# Band gap and electron affinity for a set of films with (001) faces

For this part of the work we calculated the band gap and electron affinity of 10 films with (001) faces, using HSE06@PBE as implemented in GPAW, and the results are collected in the table below. The geometries entering these calculations come from an earlier relaxation with PBEsol.

\begin{tabular}{lrrrr}
\hline
crystal & crystal structure & film & band gap (eV) & electron affinity (eV) \\
\hline
Na2SO4(001) & Fddd & 12.3 Å & 6.631 & 1.752 \\
HfO2(001) & P2\_1/c & 7.8 Å & 6.102 & 2.355 \\
MgZr2O5(001) & Cmcm & 5.2 Å & 5.062 & 1.622 \\
CsI(001) & rock salt & 11.5 Å & 4.864 & 1.252 \\
Ba2SnO4(001) & I4/mmm & 13.3 Å & 3.940 & 1.065 \\
SrS(001) & rock salt & 17.9 Å & 3.480 & 1.786 \\
AgCl(001) & rock salt & 10.9 Å & 2.553 & 3.998 \\
SnO2(001) & rutile & 9.6 Å & 2.250 & 5.729 \\
InS(001) & Pnnm & 7.9 Å & 1.923 & 4.002 \\
GaN(001) & rock salt & 12.7 Å & 1.192 & 4.174 \\
\hline
\end{tabular}

- On the whole, crystals with a larger electron affinity tend to have a smaller band gap, although the trend is not without exceptions.
- This tendency does not hold everywhere. Na2SO4(001) has a larger electron affinity than Ba2SnO4(001) (1.752 eV against 1.065 eV), yet its band gap of 6.631 eV is larger than the 3.940 eV of Ba2SnO4(001).
- Of all the entries, Na2SO4(001) shows the largest band gap, namely 6.631 eV, and GaN(001) the smallest, namely 1.192 eV.
- Although the electron affinity of Na2SO4(001) (1.752 eV) is very close to that of SrS(001) (1.786 eV), the two differ clearly in band gap, with 6.631 eV against 3.480 eV.
- The mean band gap of the 5 crystals that contain oxygen is 4.797 eV. The crystals that remain have a mean band gap of 2.802 eV.